## Crystals that contain neodymium: formation energy, volume per atom and net spin moment per atom

Below are the formation energy, volume per atom and net spin moment per atom of 20 crystals that contain neodymium. They were calculated with PBEsol. The program was VASP. The mean atomic mass is fixed by the composition. It was not calculated.

\begin{tabular}{lrrrrr}
\hline
crystal & structure & mean atomic mass (u) & formation energy (eV/atom) & volume per atom (Å³) & net moment per atom (μB) \\
\hline
Li3Nd2Ag & R-3m & 69.5 & 0.01 & 22.11 & 1.4 \\
NdIrO3 & cubic perovskite & 76.9 & -1.68 & 12.33 & 0.6 \\
NdBC & I4mm & 55.7 & 0.21 & 15.40 & 1.0 \\
LaNdB4C4 & P4/m & 37.4 & -0.48 & 11.03 & 0.3 \\
NdPt3 & Cu3Au type & 182.4 & -0.81 & 17.28 & 0.7 \\
NdCuO3 & cubic perovskite & 51.2 & -1.97 & 10.74 & 0.6 \\
NdCo2Ge2 & I4/mmm & 81.5 & -0.62 & 15.90 & 0.7 \\
NaNdSO & P4/nmm & 53.8 & -2.22 & 18.19 & 0.8 \\
NdAgSn & P6\_3mc & 123.6 & -0.60 & 24.55 & 1.1 \\
Nd2MnO4 & I4/mmm & 58.2 & -2.82 & 13.07 & 1.3 \\
NdAuPb & P6\_3/mmc & 182.8 & -0.60 & 24.76 & 1.2 \\
NdMo6S8 & R-3 & 65.1 & -1.03 & 17.74 & 0.2 \\
NdYTa2O8 & P2 & 60.3 & -3.32 & 12.53 & 0.2 \\
NdAuPb & P6\_3mc & 182.8 & -0.65 & 25.39 & 1.1 \\
K2LaNdO4 & I-4m2 & 53.2 & -2.59 & 17.22 & 0.4 \\
Nd2ZnO4 & I4/mmm & 59.7 & -2.80 & 13.19 & 0.9 \\
NdGaO3 & cubic perovskite & 52.4 & -2.61 & 11.20 & 0.6 \\
Nd2FeCoO6 & P4/mmm & 49.9 & -2.31 & 10.56 & 1.0 \\
NdGa3 & Cu3Au type & 88.4 & -0.55 & 19.32 & 0.0 \\
NdCdPd & P-62m & 121.0 & -0.63 & 22.26 & 1.2 \\
\hline
\end{tabular}

Among these crystals, the volume per atom is largest for NdAuPb (P6_3mc) (25.39 Å³). It is smallest for Nd2FeCoO6 (10.56 Å³). Crystals with a larger volume per atom mostly have a higher mean atomic mass as well. NaNdSO and NdIrO3 form an exception. NaNdSO has the larger volume per atom of the two, with 18.19 Å³ against 12.33 Å³. Its mean atomic mass, however, is lower, with 53.8 u against 76.9 u.